The table below lists the longitudinal speed of sound, Poisson's ratio and bulk modulus of 11 crystals of space group C2/m. All values were calculated with PBEsol in the unnamed code.

| crystal | longitudinal speed of sound (km/s) | Poisson's ratio | bulk modulus (GPa) |
|---|---|---|---|
| ZnCd2C3N6 | 5.5 | 0.381 | 105 |
| NbO2 | 6.8 | 0.380 | 178 |
| CaAu2Sn2 | 3.2 | 0.378 | 72 |
| Y2ScAg3O6 | 5.4 | 0.374 | 123 |
| BaW2S6 | 3.7 | 0.332 | 49 |
| Nb2Mo3 | 6.2 | 0.323 | 242 |
| MgTa2O6 | 5.0 | 0.319 | 117 |
| TiMo6 | 6.4 | 0.317 | 253 |
| Ti3Pb2O8 | 4.8 | 0.313 | 95 |
| Sr2Sb2S3O2 | 4.2 | 0.272 | 49 |
| W2MoSi6 | 7.5 | 0.166 | 228 |

When the crystals were compared, those with a higher bulk modulus mostly also had a higher longitudinal speed of sound. An exception to this was Nb2Mo3: its bulk modulus (242 GPa) was higher than that of NbO2 (178 GPa), but its longitudinal speed of sound (6.2 km/s) was lower than that of NbO2 (6.8 km/s). TiMo6 and W2MoSi6 likewise went against the tendency. In our results TiMo6 showed the higher bulk modulus (253 GPa versus 228 GPa) together with a lower longitudinal speed of sound (6.4 km/s versus 7.5 km/s). The 3 crystals that contain molybdenum had a mean bulk modulus of 241 GPa, while the mean for the remaining crystals was 98 GPa. Calculations like these said nothing about whether the crystals can all be made. Some of them have never been more than paper structures.